Effective electron mass and volume per atom in crystals that contain aluminium from calculations

I calculated the effective electron mass and volume per atom of 10 crystals that contain aluminium with HSE06. The program used was VASP. The results are collected in the table.

\begin{tabular}{lrr}
\hline
crystal & electron mass (mₑ) & volume per atom (Å³) \\
\hline
LaAlO3 (cubic perovskite) & 0.449 & 10.8 \\
AlGaAu2S4 (I-4) & 0.166 & 21.0 \\
Na2AlGaS4 (I-4) & 0.299 & 22.8 \\
Al6AsN5 (P31m) & 0.278 & 11.9 \\
AlGaCu2Te4 (Pc) & 0.140 & 27.6 \\
AlAu2BSe4 (I-4) & 0.117 & 21.4 \\
AlCd2CuTe4 (I-42m) & 0.121 & 31.4 \\
LaAlO3 (R-3c) & 0.611 & 10.8 \\
NaMg2AlSe4 (I-42m) & 0.216 & 26.4 \\
Al2PN (P3m1) & 0.215 & 14.9 \\
\hline
\end{tabular}

In most cases, a larger effective electron mass goes with a smaller volume per atom. The trend does not hold for Na2AlGaS4 and Al2PN. Na2AlGaS4 has an effective electron mass of 0.299 mₑ, while Al2PN has 0.215 mₑ. However, Na2AlGaS4 has a volume per atom of 22.8 Å³, which is larger than the 14.9 Å³ of Al2PN. The effective electron mass ranges from 0.117 mₑ for AlAu2BSe4 to 0.611 mₑ for LaAlO3 (R-3c).